Calculated distance to the site's neighbours and change in volume per atom of point defects in crystals that contain sulfur

A table of 14 point defects in crystals that contain sulfur is given below, with the distance to the site's neighbours and change in volume per atom of each. These quantities were computed with PET-OMat-S, and UPET was used for the calculations.

```
crystal     crystal structure                                                                defect  mean distance to neighbours (Å)  change in volume (%)
CdNiS2                   P3m1                                                                25% Ga                            2.326                -2.944
Cu3TeS3Cl                  Cm  O-doped, +0.5% biaxial strain in the (11-20) plane, cell of 32 atoms                            1.909                -1.438
GaInS3                    R3c                                            Zn-doped, cell of 30 atoms                            2.554                -1.333
In2S3                    R-3c                                            Fe-doped, cell of 40 atoms                            2.539                -1.198
ZnCdSeS                  P3m1                                            Cu-doped, cell of 36 atoms                            2.424                -0.687
CuInS2                  I-42d                                            Sc-doped, cell of 32 atoms                            2.474                -0.371
Re3MoTe4S4                R3m                                            Cl-doped, cell of 24 atoms                            2.435                -0.255
Zn6Te3SeS2               P31m                                            Al-doped, cell of 36 atoms                            2.471                 0.433
AlInS3                    R-3                                            Ga-doped, cell of 30 atoms                            2.482                 0.547
ZnHgS2                   P3m1                                            As-doped, cell of 36 atoms                            2.521                 0.872
CaS                 rock salt                                                               6.25% P                            2.831                 1.181
Cr2CuS4                spinel                                            Li-doped, cell of 28 atoms                            2.333                 1.220
MgZn2CdS4                 R3m                                            In-doped, cell of 32 atoms                            2.541                 1.750
K2SnAs2S6                 P-3                                            Si-doped, cell of 33 atoms                            2.053                 2.968
```

The distance to the site's neighbours ranges from 1.909 Å for O-doped Cu3TeS3Cl to 2.831 Å for CaS with 6.25% P. From these values, no clear connection between change in volume per atom and distance to the site's neighbours can be drawn. When the mean distance to the site's neighbours is taken separately, 2.239 Å is obtained for the 3 crystals that contain copper and 2.471 Å for the others.